Sulfur vacancies: defect formation energy and gap between filled and empty levels

This entry records calculated defect formation energy and gap between filled and empty levels for 14 sulfur vacancies. All values were obtained with PBEsol as implemented in Quantum ESPRESSO.

```json
[
  {"crystal": "MgS", "crystal structure": "wurtzite", "defect": "S vacancy, +1.6% biaxial strain in the (0001) plane, cell of 35 atoms", "defect formation energy (eV)": 4.2, "gap between filled and empty levels (eV)": 2.00},
  {"crystal": "Cd5Te2SeS2", "crystal structure": "R3m", "defect": "S vacancy (site 1 of 2), cell of 29 atoms", "defect formation energy (eV)": 2.7, "gap between filled and empty levels (eV)": 0.27},
  {"crystal": "Zn6SeS5", "crystal structure": "P3m1", "defect": "S vacancy (site 4 of 5), cell of 35 atoms", "defect formation energy (eV)": 3.8, "gap between filled and empty levels (eV)": 1.43},
  {"crystal": "Zn4SeS3", "crystal structure": "P3m1", "defect": "S vacancy (site 2 of 3), cell of 31 atoms", "defect formation energy (eV)": 3.8, "gap between filled and empty levels (eV)": 1.22},
  {"crystal": "WSeS", "crystal structure": "–", "defect": "S vacancy, sheet, cell of 35 atoms", "defect formation energy (eV)": 3.3, "gap between filled and empty levels (eV)": 1.33},
  {"crystal": "NiS", "crystal structure": "P4_2/mmc", "defect": "S vacancy, cell of 31 atoms", "defect formation energy (eV)": 2.8, "gap between filled and empty levels (eV)": 0.07},
  {"crystal": "SrMg2CS", "crystal structure": "P3m1", "defect": "S vacancy, cell of 29 atoms", "defect formation energy (eV)": 4.1, "gap between filled and empty levels (eV)": 1.05},
  {"crystal": "ZnCd3S4", "crystal structure": "Cm", "defect": "S vacancy (site 1 of 4), cell of 31 atoms", "defect formation energy (eV)": 2.8, "gap between filled and empty levels (eV)": 1.20},
  {"crystal": "WS2", "crystal structure": "–", "defect": "S vacancy, sheet, cell of 35 atoms", "defect formation energy (eV)": 1.7, "gap between filled and empty levels (eV)": 1.41},
  {"crystal": "Zn3Cd2Se2S3", "crystal structure": "R3m", "defect": "S vacancy (site 2 of 3), cell of 29 atoms", "defect formation energy (eV)": 3.2, "gap between filled and empty levels (eV)": 1.36},
  {"crystal": "SnPb2S3", "crystal structure": "P-3m1", "defect": "S vacancy (next to 6 Pb), cell of 23 atoms", "defect formation energy (eV)": 2.1, "gap between filled and empty levels (eV)": 0.00},
  {"crystal": "Zn3Cd2S5", "crystal structure": "R3m", "defect": "S vacancy (site 1 of 5), cell of 29 atoms", "defect formation energy (eV)": 2.1, "gap between filled and empty levels (eV)": 1.59},
  {"crystal": "ZnCdSeS", "crystal structure": "R3m", "defect": "S vacancy, cell of 27 atoms", "defect formation energy (eV)": 2.5, "gap between filled and empty levels (eV)": 1.80},
  {"crystal": "Cd2TeS", "crystal structure": "R3m", "defect": "S vacancy (site 1 of 2), cell of 31 atoms", "defect formation energy (eV)": 2.7, "gap between filled and empty levels (eV)": 0.24}
]
```

The table does not suggest any clear connection between the defect formation energy and the gap between filled and empty levels. Of the crystals in the table, the S vacancy in MgS has the highest defect formation energy (4.2 eV) and the S vacancy in WS2 the lowest (1.7 eV). The defects are neutral, and their energies refer to atoms exchanged with the pure elements.